## Computed values of refractive index at 193 nm, extinction coefficient at 193 nm and refractive index at 589 nm across crystals of three elements

The table below lists the refractive index at 193 nm, extinction coefficient at 193 nm and refractive index at 589 nm of 8 crystals of three elements, calculated with v2-sregTM in VASP 6.6.1. All calculations were performed on structures that had been relaxed beforehand with r2SCAN. Mean atomic masses are included for reference. They follow from the formula and are not outputs of the calculations.

| crystal | refractive index at 193 nm | extinction coefficient at 193 nm | refractive index at 589 nm | mean atomic mass (u) |
|---|---|---|---|---|
| Zr3VN4 (Pm-3m) | 2.620 | 1.758 | 0.8 | 48 |
| ZrV3N4 (Pm-3m) | 1.865 | 1.734 | 1.1 | 38 |
| ZrVN2 (P4/mmm) | 2.531 | 1.607 | 1.9 | 43 |
| Ag3Au3Sn2 (Pmn2_1) | 1.119 | 1.655 | 1.9 | 144 |
| Ag3Au3Sn2 (Pmm2) | 1.148 | 1.613 | 1.9 | 144 |
| Nb2MoO8 (Cmm2) | 1.490 | 0.979 | 2.8 | 37 |
| Ta2MoO8 (Cmm2) | 1.644 | 1.183 | 2.9 | 53 |
| V2MoO8 (Cmm2) | 1.878 | 1.502 | 3.1 | 30 |

The refractive index at 589 nm ranges from 0.8 for Zr3VN4 to 3.1 for V2MoO8. A higher extinction coefficient at 193 nm mostly goes together with a lower refractive index at 589 nm in this table. The tendency does not hold for V2MoO8 and Nb2MoO8: with 1.502 the extinction coefficient at 193 nm of V2MoO8 is higher than the 0.979 of Nb2MoO8, while the refractive index at 589 nm of V2MoO8, 3.1, is higher than that of Nb2MoO8, 2.8. The refractive index at 589 nm does not follow a monotonic course in the series V2MoO8 3.1, Nb2MoO8 2.8, Ta2MoO8 2.9, even though only one element varies, down a group of the periodic table. Among the crystals in the table, 3 contain molybdenum. Their mean refractive index at 589 nm is 2.9, while that of the rest is 1.5.